# The elastic constant C11, Debye temperature and maximum zone-centre phonon frequency without LO shift of crystals of space group R3m

The table below lists the elastic constant C11, Debye temperature and maximum zone-centre phonon frequency without LO shift of 14 crystals of space group R3m, all calculated with PET-OMat-S in UPET 0.3.1.

```
crystal	C11 (GPa)	elastic Debye temperature (K)	max. phonon at Γ, no LO shift (cm⁻¹)
HfTi4C2N3	468	731	672
Ta2Co9W	411	452	287
ZrMoSiC	225	296	603
Al2CoCu2	174	400	362
GdYPt2Sb2	160	248	181
Al3Ga2As2P3	139	419	440
SrZnGaPt	119	198	193
AlIn4P5	112	318	424
CuGeAsSe	99	265	269
NiSnAs2	91	188	252
InHgPSe	78	204	285
ZnPbSeS	64	171	295
CdPb4Te4S	49	90	181
ScAuTe2	40	84	263
```

The maximum zone-centre phonon frequency without LO shift and the Debye temperature broadly rise together. Where the maximum zone-centre phonon frequency without LO shift is higher, the Debye temperature is usually higher too. A counterexample is provided by ZrMoSiC, whose maximum zone-centre phonon frequency without LO shift of 603 cm⁻¹ is higher than the 287 cm⁻¹ of Ta2Co9W, while its Debye temperature of 296 K is lower than that of Ta2Co9W, which is 452 K. ZnPbSeS and GdYPt2Sb2 also go against the tendency. Although the maximum zone-centre phonon frequency without LO shift of ZnPbSeS is higher (295 cm⁻¹ compared with 181 cm⁻¹ for GdYPt2Sb2), its Debye temperature of 171 K is lower than the 248 K found for GdYPt2Sb2.